For 9 crystals that contain vanadium, we calculated longitudinal speed of sound, heat capacity at 300 K and Young's modulus with PET-OMAD-S in UPET. The results are in the table.

\begin{tabular}{lrrrr}
\hline
crystal & structure & longitudinal speed of sound (km/s) & isobaric heat capacity at 300 K (J/(K·mol of atoms)) & Young's modulus (GPa) \\
\hline
VW3 & Fm-3m & 4.894 & 23.52 & 265.49 \\
VPt2 & Immm & 4.913 & 24.04 & 303.80 \\
NbVIr6 & Fm-3m & 5.555 & 24.17 & 500.71 \\
VIr3 & Cu3Au type & 5.641 & 24.02 & 524.17 \\
VMo3 & Fm-3m & 6.054 & 23.07 & 222.29 \\
VCr3 & Fm-3m & 6.581 & 22.43 & 194.05 \\
YVO4 & I4\_1/amd & 6.812 & 18.71 & 132.09 \\
VCoSi & half-Heusler & 7.482 & 21.31 & 261.43 \\
Nb2VB6 & R-3m & 8.912 & 16.32 & 466.75 \\
\hline
\end{tabular}

In heat capacity at 300 K, Nb2VB6 sits at the bottom with 16.32 J/(K·mol of atoms). NbVIr6 sits at the top with 24.17 J/(K·mol of atoms). A higher heat capacity at 300 K tends to go with a lower longitudinal speed of sound.

Not all crystals follow this. NbVIr6 has a higher heat capacity at 300 K than VW3, 24.17 J/(K·mol of atoms) against 23.52 J/(K·mol of atoms). Its longitudinal speed of sound, 5.555 km/s, is still higher than the 4.894 km/s of VW3. Going down the group gives a steady rise in heat capacity at 300 K: VCr3 22.43 J/(K·mol of atoms), VMo3 23.07 J/(K·mol of atoms), VW3 23.52 J/(K·mol of atoms).